On the outward shift of the neighbours, defect formation energy and maximum shift of a host atom of aluminium vacancies in crystals that contain nitrogen

For 11 aluminium vacancies in crystals that contain nitrogen, the outward shift of the neighbours, defect formation energy and maximum shift of a host atom were calculated in VASP with PBE, and the table collects the results.

| crystal | crystal structure | defect | mean outward shift of neighbours (Å) | defect formation energy (eV) | max. shift of a host atom (Å) |
|---|---|---|---|---|---|
| AlBN2 | P-4m2 | Al vacancy, cell of 31 atoms | 0.0 | 6.5 | 0.202 |
| Al3InN4 | Pm-3m | Al vacancy, cell of 31 atoms | 0.2 | 4.8 | 0.210 |
| YSc2Al2N5 | C2/m | Al vacancy, cell of 29 atoms | 0.2 | 7.0 | 0.283 |
| Al3Ga2InN6 | Cm | Al vacancy (site 1 of 3), cell of 35 atoms | 0.2 | 9.0 | 0.291 |
| GaAlN2 | P3m1 | Al vacancy, cell of 35 atoms | 0.2 | 8.9 | 0.256 |
| Al2GaN3 | P3m1 | Al vacancy (site 2 of 2), +2% biaxial strain in the (0001) plane, cell of 23 atoms | 0.3 | 8.7 | 0.259 |
| Ga3AlN4 | Cm | Al vacancy (site 1 of 2), cell of 31 atoms | 0.3 | 8.7 | 0.294 |
| AlIn2N3 | Cmc2_1 | Al vacancy, cell of 23 atoms | 0.3 | 8.6 | 0.332 |
| ScAl2InN4 | P3m1 | Al vacancy (site 2 of 2), cell of 31 atoms | 0.3 | 8.2 | 0.394 |
| AlGaInN3 | P3m1 | Al vacancy (site 2 of 2), cell of 35 atoms | 0.4 | 8.0 | 0.478 |
| AlGaPN | P3m1 | Al vacancy (next to 3 N), cell of 35 atoms | 0.8 | 3.2 | 0.775 |

As a tendency, crystals with a larger outward shift of the neighbours also showed a larger maximum shift of a host atom. A counterexample was the Al vacancy in Al2GaN3 compared with the Al vacancy in Al3Ga2InN6. Its outward shift of the neighbours of 0.3 Å exceeded the 0.2 Å of the Al vacancy in Al3Ga2InN6, but its maximum shift of a host atom of 0.259 Å was smaller than the 0.291 Å of the Al vacancy in Al3Ga2InN6. For maximum shift of a host atom, the extremes were the Al vacancy in AlGaPN at 0.775 Å and the Al vacancy in AlBN2 at 0.202 Å. We considered neutral defects only, and their energies refer to the pure elements as the source and sink of atoms.